**Volume per atom and density calculated for elemental crystals**

For 13 elemental crystals, the volume per atom and density were calculated with PBE+D3(BJ), using VASP. The results are given in the table below.

```
crystal	structure	volume per atom (Å³)	density (g/cm³)
Li	P6_3/mmc	18.3	0.63
K	fcc	69.2	0.94
Cl	diamond	32.2	1.83
Mg	fcc	21.8	1.85
S	P3_121	23.8	2.24
Sr	P6_3/mmc	52.3	2.78
Ga	diamond	24.3	4.77
Ge	Cmmm	18.6	6.49
Mo	diamond	22.0	7.25
Nb	R-3m	17.8	8.67
Mn	hcp	10.5	8.71
Fe	hcp	9.9	9.33
Ta	P4_2/mnm	18.1	16.55
```

In most cases, a higher density goes together with a smaller volume per atom. Compare Sr and Li: the density is higher for Sr (2.78 g/cm³ as opposed to 0.63 g/cm³), yet the volume per atom of Sr is larger, at 52.3 Å³ against 18.3 Å³. Although the atoms of Sr take up more room than those of Li, Sr is the denser crystal. Density is the mean atomic mass over the volume per atom, and the mean atomic mass of Sr (88 u) is enough above that of Li (7 u) to account for the difference.